Outward shift of the neighbours, maximum shift of a host atom, defect formation energy and gap between filled and empty levels of point defects in crystals that contain oxygen

Below are 11 point defects in crystals that contain oxygen with their outward shift of the neighbours, maximum shift of a host atom, defect formation energy and gap between filled and empty levels. We computed them with PBEsol, using Quantum ESPRESSO 7.5.

```
crystal,crystal structure,defect,mean outward shift of neighbours (Å),max. shift of a host atom (Å),defect formation energy (eV),gap between filled and empty levels (eV)
CuCrO2,C2/m,"Cr-on-Cu antisite, cell of 32 atoms",0.06,0.071,0.3,0.61
ZrO2,P2_1/c,"Zr vacancy, cell of 23 atoms",0.22,0.754,16.7,0.00
LaYAl2O6,R32,"Al-on-Y antisite, cell of 40 atoms",-0.40,0.404,4.2,4.22
BaZrO3,cubic perovskite,"Zr vacancy, cell of 34 atoms",0.12,0.273,17.0,0.00
ZrHfO4,Pmn2_1,"Zr vacancy, cell of 23 atoms",0.20,0.548,17.3,0.00
IrO2,–,"Ir vacancy, sheet, cell of 35 atoms",0.36,0.365,-1.6,0.00
TiO2,Fd-3m,"O vacancy, cell of 23 atoms",-0.11,0.149,1.7,0.57
Ba3Sr5Ti8O24,P4/mmm,"Sr vacancy (site 4 of 4), cell of 39 atoms",0.08,0.087,8.9,0.00
BaSrTi2O6,Cm,"Ti vacancy (site 2 of 2), cell of 29 atoms",0.12,0.191,14.9,0.00
InGaZnO4,Imma,"O vacancy (next to 1 Ga, 2 In and 1 Zn), cell of 27 atoms",-0.07,0.179,4.2,0.72
LiCu3O2,R-3m,"Li vacancy, cell of 23 atoms",-0.11,0.113,2.6,0.00
```

Crystals with a larger outward shift of the neighbours mostly have a smaller gap between filled and empty levels. The Cr-on-Cu antisite in CuCrO2 and the Li vacancy in LiCu3O2 break the trend. With 0.06 Å, the outward shift of the neighbours of the Cr-on-Cu antisite in CuCrO2 is larger than the -0.11 Å of the Li vacancy in LiCu3O2. The gap between filled and empty levels of the Cr-on-Cu antisite in CuCrO2 is larger, though: 0.61 eV against 0.00 eV. The 3 crystals that contain zirconium have a mean outward shift of the neighbours of 0.18 Å. For the others, the mean is -0.01 Å.

All defects are neutral, and their energies refer to exchange of atoms with the pure elements.